The values of electron affinity, ionisation energy and band gap below were calculated, not measured. They cover 11 films with (11-20) faces that contain nitrogen and were obtained with HSE06 in VASP. The crystal structures were relaxed beforehand with r2SCAN.

| crystal | crystal structure | film | electron affinity (eV) | ionisation energy (eV) | band gap (eV) |
|---|---|---|---|---|---|
| Li5NCl2(11-20) | R-3m | 7.2 Å | 1.6 | 4.150 | 2.54 |
| ScAlN2(11-20) | R3m | 9.8 Å | 1.9 | 4.846 | 2.96 |
| Sc3AlN4(11-20) | R-3m | 6.2 Å | 2.0 | 4.262 | 2.28 |
| ScGaN2(11-20) | P3m1 | 8.4 Å | 2.1 | 4.952 | 2.84 |
| Al2In2P3N(11-20) | P3m1 | 3.8 Å | 3.2 | 6.192 | 3.01 |
| AlIn2P2N(11-20) | P3m1 | 3.8 Å | 3.4 | 6.152 | 2.77 |
| Al2PN(11-20) | P3m1 | 8.7 Å | 3.5 | 5.496 | 1.97 |
| CdSiSbN(11-20) | P3m1 | 5.9 Å | 3.9 | 5.358 | 1.48 |
| ZnMoN2(11-20) | P6_3/mmc | 4.3 Å | 3.9 | 4.605 | 0.72 |
| In3P2N(11-20) | P3m1 | 5.9 Å | 4.2 | 5.587 | 1.35 |
| ZnGeN2(11-20) | R3m | 9.6 Å | 4.6 | 5.995 | 1.36 |

The largest electron affinity belongs to ZnGeN2(11-20). The smallest belongs to Li5NCl2(11-20). Where the electron affinity is larger, the band gap is usually smaller.

One exception involves Al2In2P3N(11-20) and Li5NCl2(11-20). Of the two, Al2In2P3N(11-20) has the larger electron affinity, 3.2 eV to 1.6 eV. Its band gap, at 3.01 eV, is larger than the 2.54 eV of Li5NCl2(11-20). For the 3 crystals that contain scandium, the mean electron affinity is 2.0 eV. For the rest it is 3.5 eV.